# Crystals that contain potassium: density, volume per atom and band gap

For 10 crystals that contain potassium, the density, volume per atom and band gap were calculated with WC, using GPAW. The results are gathered in the table below.

```
crystal,structure,density (g/cm³),volume per atom (Å³),band gap (eV)
KMgBi,P4/nmm,4.561,33.06,0.53
K2S,antifluorite,1.853,32.94,2.40
KNaTe,Pnma,3.157,33.25,2.01
KZnF3,cubic perovskite,4.034,13.29,3.68
K2Se,antifluorite,2.363,36.82,2.16
K3NaSe2O6,P-3,3.174,17.19,4.31
Rb2KScF6,Fm-3m,3.341,18.34,6.61
K2Te,antifluorite,2.573,44.27,2.21
KPTeH2O3,Cm,3.121,16.47,2.99
KHgSb,P6_3mc,5.167,38.72,0.00
```

Crystals with a larger band gap tend to have a smaller volume per atom. The tendency is not without exceptions. Compare K2Te with KMgBi: the band gap of K2Te, 2.21 eV, is larger than the 0.53 eV of KMgBi, and yet the volume per atom of K2Te, 44.27 Å³, is larger than that of KMgBi, 33.06 Å³. The tendency does not hold for Rb2KScF6 and KZnF3 either. Of the two, Rb2KScF6 has the larger band gap, 6.61 eV against 3.68 eV for KZnF3, while its volume per atom, 18.34 Å³, is larger than the 13.29 Å³ found for KZnF3. Consider K2S 2.40 eV, K2Se 2.16 eV, K2Te 2.21 eV. One element is replaced by the next one down the same group, yet the band gap shows no steady trend along the way.